Below are 6 crystals of space group R-3 that contain oxygen. Their minimum direct gaps come from vdW-DF-cx calculations carried out in SIESTA 5.4.2. Each crystal structure had been relaxed with PBE beforehand. Only the mean atomic mass is taken from the formula. The other values are calculated.

| crystal | mean atomic mass (u) | minimum direct gap (eV) |
|---|---|---|
| La3YO6 | 60.16 | 3.87 |
| La3AlO6 | 53.97 | 3.90 |
| La2HfPbO6 | 75.95 | 2.73 |
| La3LuO6 | 68.77 | 3.72 |
| CaZrO3 | 35.86 | 4.77 |
| La3ScO6 | 55.77 | 4.04 |

The minimum direct gap ranges from 2.73 eV for La2HfPbO6 to 4.77 eV for CaZrO3. The mean atomic mass and the minimum direct gap tend to move in opposite directions: a higher mean atomic mass usually means a smaller minimum direct gap. The tendency does not hold for La3ScO6 and La3AlO6. Although La3ScO6 has the higher mean atomic mass, 55.77 u compared with 53.97 u, its minimum direct gap of 4.04 eV is larger than the 3.90 eV of La3AlO6.